Selected films with (10-10) faces and their calculated band gap and electron affinity

The table below lists the band gap and electron affinity of 17 films with (10-10) faces. All values were calculated with SCAN in VASP. The calculations rest on crystal structures obtained beforehand by relaxation with PBEsol.

```
crystal             crystal structure                     film  band gap (eV)  electron affinity (eV)
BP(10-10)                    wurtzite                   11.0 Å          0.764                    4.47
SiGe(10-10)                  wurtzite          6.8 Å, H-capped          1.288                    3.47
Al5InSeC3S2(10-10)                  –  10 Å, In at the surface          1.140                    3.54
HgS(10-10)                     P3_221                   11.9 Å          1.805                    4.37
ScAl5SeC3S2(10-10)                  –  10 Å, Sc at the surface          1.806                    1.65
AlN(10-10)                   wurtzite                   10.8 Å          3.079                    2.80
AlAs(10-10)                  wurtzite                   10.4 Å          1.830                    3.77
Al6SbAs5(10-10)                  P31m                    6.1 Å          0.954                    4.52
Al6SeC3S2(10-10)                    –  10 Å, Al at the surface          1.857                    3.07
AlSb(10-10)                  wurtzite                    7.5 Å          1.261                    3.83
Mg2ZnO3(10-10)                  P-3m1                   10.4 Å          0.323                    3.72
LiIO3(10-10)                     P6_3                   18.7 Å          3.840                    2.92
Al5GaSeC3S2(10-10)                  –  10 Å, Ga at the surface          1.715                    3.44
Ge(10-10)                    P6_3/mmc         13.9 Å, H-capped          0.624                    3.74
CdPbS2(10-10)                    R-3m                    3.5 Å          0.810                    3.65
SiC(10-10)                   wurtzite         16.0 Å, H-capped          2.905                    2.23
BN(10-10)                           –    9 Å, B at the surface          4.229                    2.37
```

- The largest electron affinity in the table belongs to Al6SbAs5(10-10), with 4.52 eV. The smallest electron affinity is that of ScAl5SeC3S2(10-10), with 1.65 eV.
- Crystals with a larger band gap generally have a smaller electron affinity, although the relation is not strict.
- HgS(10-10) and CdPbS2(10-10) do not follow the tendency. The band gap is 1.805 eV for HgS(10-10) and 0.810 eV for CdPbS2(10-10), so larger for HgS(10-10), while the electron affinity of HgS(10-10) (4.37 eV) is larger than that of CdPbS2(10-10) (3.65 eV).
- On average, the electron affinity is 2.79 eV for the 5 crystals that contain carbon and 3.64 eV for the others.